We calculated the density of states near the Fermi level and Fermi velocity of 11 crystals that contain copper with LDA (VWN), using FLEUR MaX-R8.1, and collected the results in this table. Before these calculations, all structures had been relaxed with r2SCAN.

```
crystal   structure  DOS within 0.2 eV of the Fermi level (states/eV per atom)  mean Fermi velocity (×10⁵ m/s)
MgCu2Ge     Heusler                                                      0.268                             7.6
Al2CuRh        P4mm                                                      0.418                             4.9
ZnCu2Ge     Heusler                                                      0.318                             8.8
AlCuAg         P3m1                                                      0.308                             9.3
Cu3Pd    Cu3Au type                                                      0.378                             6.2
LaCu2        P6/mmm                                                      0.622                             5.3
Al2NiCu        P4mm                                                      0.311                             6.7
AlCu3         Fm-3m                                                      0.268                            11.8
CuPd2Sn     Heusler                                                      0.398                             8.8
Al2CuPt        P4mm                                                      0.332                             8.0
CuAgPt2      P4/mmm                                                      0.861                             4.0
```

Crystals with a higher Fermi velocity tend to have a lower density of states near the Fermi level. Not every pair fits. The Fermi velocity of CuPd2Sn is higher than that of Al2NiCu (8.8 ×10⁵ m/s against 6.7 ×10⁵ m/s), and still the density of states near the Fermi level of CuPd2Sn is higher (0.398 states/eV per atom against 0.311 states/eV per atom). The Fermi velocity ranges from 4.0 ×10⁵ m/s for CuAgPt2 up to 11.8 ×10⁵ m/s for AlCu3.